Oxygen vacancies: gap between filled and empty levels and outward shift of the neighbours

For each of 14 oxygen vacancies, the table shows the gap between filled and empty levels and outward shift of the neighbours. These are calculated values (LDA, VASP).

```
crystal    crystal structure                                                                                         defect  gap between filled and empty levels (eV)  mean outward shift of neighbours (Å)
ZnAl2O4               spinel                                                                    O vacancy, cell of 27 atoms                                     2.658                                 −0.09
MgZnO2                  P3m1  O vacancy (next to 1 Mg and 3 Zn), +1.5% biaxial strain in the (0001) plane, cell of 35 atoms                                     2.030                                 −0.11
Mg2ZnO3                P-3m1  O vacancy (next to 3 Mg and 3 Zn), +1.2% biaxial strain in the (0001) plane, cell of 23 atoms                                     1.950                                 −0.04
ZnO                 P4_2/mnm                                                                    O vacancy, cell of 31 atoms                                     1.893                                 −0.21
SiGeSn2O8               C2/m                                            O vacancy (next to 1 Ge and 2 Sn), cell of 35 atoms                                     1.872                                 −0.07
ScZnInO4                 R3m                                            O vacancy (next to 3 In and 1 Zn), cell of 27 atoms                                     1.245                                 −0.10
HfO2                P4_2/nmc                          O vacancy, +2.25% biaxial strain in the (001) plane, cell of 23 atoms                                     1.144                                 −0.05
Mg2NbAlO6                 R3                                                      O vacancy (site 2 of 2), cell of 39 atoms                                     0.746                                  0.00
HfTiPb2O6               Pmm2                                                      O vacancy (site 4 of 5), cell of 29 atoms                                     0.656                                  0.18
LaYO3                   P3m1                                                      O vacancy (4-fold site), cell of 29 atoms                                     0.412                                  0.01
WO3                ReO3 type                                                                    O vacancy, cell of 31 atoms                                     0.000                                  0.10
Ba2CaWO6                I4/m                                                      O vacancy (4-fold site), cell of 29 atoms                                     0.000                                  0.10
Al2CoO4               spinel                                                                    O vacancy, cell of 27 atoms                                     0.000                                 −0.05
ZnCd5O6                P-3m1                                                      O vacancy (site 3 of 3), cell of 35 atoms                                     0.000                                  0.01
```

The gap between filled and empty levels mostly goes down as the outward shift of the neighbours goes up. The tendency does not hold for the O vacancy in HfTiPb2O6 and the O vacancy in Al2CoO4. With 0.18 Å, the O vacancy in HfTiPb2O6 has a larger outward shift of the neighbours than the O vacancy in Al2CoO4 (−0.05 Å), while its gap between filled and empty levels, 0.656 eV, is larger than that of the O vacancy in Al2CoO4 (0.000 eV). The mean outward shift of the neighbours is −0.09 Å among the 6 crystals that contain zinc and 0.03 Å among the others.